The table reports density of states near the Fermi level and work function for 11 films with (10-10) faces. These values were not measured but calculated, with r2SCAN in VASP. Prior to these calculations, the structures were relaxed with PBE.

| crystal | crystal structure | film | DOS within 0.2 eV of the Fermi level (states/eV per atom) | work function (eV) |
|---|---|---|---|---|
| HfN(10-10) | NiAs type | 8.2 Å | 0.33 | 3.94 |
| YAuSn(10-10) | P6_3mc | 16.3 Å | 0.34 | 4.58 |
| NaHg2(10-10) | P6/mmm | 17.9 Å | 0.37 | 3.81 |
| TaN(10-10) | P-62m | 10.6 Å | 0.38 | 3.66 |
| Al6Cu2Ru(10-10) | P-3m1 | 7.1 Å | 0.45 | 4.36 |
| Pt2Ge(10-10) | P-62m | 5.9 Å | 0.45 | 5.07 |
| Hf2TiC3(10-10) | P-3m1 | 8.4 Å | 0.49 | 3.66 |
| Mg5Au(10-10) | R32 | 4.6 Å | 0.51 | 3.58 |
| AlNi(10-10) | R-3m | 4.7 Å | 0.58 | 4.38 |
| ZrRe2(10-10) | P6_3/mmc | 13.7 Å | 0.75 | 3.88 |
| NbCo3(10-10) | P6_3/mmc | 9.0 Å | 1.31 | 4.20 |

Within this set, the work function cannot be inferred from the density of states near the Fermi level, as no clear trend connects the two. The density of states near the Fermi level is highest for NbCo3(10-10) (1.31 states/eV per atom) and lowest for HfN(10-10) (0.33 states/eV per atom).